We look at 8 crystals of four elements in this table. The volume per atom and density were calculated with rev-vdW-DF2, using Quantum ESPRESSO. No calculation is behind the mean atomic mass. You can read it off the formula.

```
crystal	mean atomic mass (u)	volume per atom (Å³)	density (g/cm³)
GaB5As3N3 (P-6m2)	33	13.972	3.9
TiAlGeN (P-6m2)	40	16.413	4.1
Cu2SnPbS5 (P3m1)	68	19.468	5.8
NbPtSe2S2 (P3m1)	85	20.501	6.9
TiTaTe2Se2 (P3m1)	107	24.923	7.1
GeBi2Te3Se (R3m)	136	30.187	7.5
TiReMo2Te8 (P-6m2)	121	26.157	7.7
Ta2Si3Sn2C3 (R3m)	72	15.328	7.8
```

Compare the mean atomic mass with the density. On the whole, a higher mean atomic mass comes with a higher density. TiTaTe2Se2 and Ta2Si3Sn2C3 break the pattern. TiTaTe2Se2 has the higher mean atomic mass, at 107 u against 72 u. Its density, 7.1 g/cm³, is lower than the 7.8 g/cm³ of Ta2Si3Sn2C3. The crystal TiTaTe2Se2 has heavier atoms than Ta2Si3Sn2C3, yet a lower density. The reason is space. Each atom in TiTaTe2Se2 has a volume of 24.923 Å³, while in Ta2Si3Sn2C3 it is 15.328 Å³. Calculations like these do not tell us whether all of these crystals can be made. Some exist only on paper.